Calculated density and mean nearest-neighbour distance of crystals that contain nitrogen

Listed are 11 crystals that contain nitrogen together with their density and mean nearest-neighbour distance. The numbers come from calculations with r2SCAN, run in VASP. The mean atomic mass in the table is taken from the formula, not from the calculations.

| crystal | density (g/cm³) | mean nearest-neighbour distance (Å) | mean atomic mass (u) |
|---|---|---|---|
| AlGaAsN (R3m) | 4.647 | 2.058 | 46.41 |
| AlIn2PN2 (Cm) | 5.178 | 2.080 | 52.60 |
| Ga2AsN (Cm) | 5.730 | 2.121 | 57.09 |
| InBN2 (R3m) | 6.022 | 1.704 | 38.41 |
| ZrTiVN3 (P-3m1) | 6.375 | 2.140 | 38.68 |
| ScGa2InN4 (Cmmm) | 6.755 | 2.203 | 44.41 |
| HfV5CN5 (P3m1) | 7.661 | 2.092 | 42.94 |
| ZrNb2CN2 (Imm2) | 7.682 | 2.210 | 52.84 |
| ZrNb3C2N2 (P3m1) | 7.766 | 2.226 | 52.75 |
| ZrTa4N5 (P-6m2) | 13.269 | 2.226 | 88.51 |
| Ta2CN (P-62m) | 13.635 | 2.103 | 96.98 |

The density mostly follows the mean nearest-neighbour distance. Crystals whose mean nearest-neighbour distance is larger generally show a higher density. ScGa2InN4 runs against this trend. Its mean nearest-neighbour distance is larger than that of Ta2CN (2.203 Å against 2.103 Å), yet its density is lower (6.755 g/cm³ against 13.635 g/cm³).